The table lists the densities of states near the Fermi level of 7 crystals that contain nitrogen, calculated with revTPSS in VASP. The structures were relaxed beforehand with PBEsol. The mean atomic mass needs no calculation beyond the formula.

```
crystal     structure  DOS within 0.2 eV of the Fermi level (states/eV per atom)  mean atomic mass (u)
Zr2TiN3        I4/mmm                                                       0.38                  45.4
RuWN           P4/nmm                                                       0.67                  99.6
Al2GaBSb3N       Amm2                                                       0.21                  64.2
V4N             Pm-3m                                                       1.20                  43.6
Zr5C2N3        I4/mmm                                                       0.26                  52.2
Mo2N         I4_1/amd                                                       0.67                  68.6
TaNb4N5         P-6m2                                                       0.09                  62.3
```

The density of states near the Fermi level is highest for V4N and lowest for TaNb4N5, at 1.20 states/eV per atom and 0.09 states/eV per atom. The density of states near the Fermi level does not follow the mean atomic mass in any clear way here.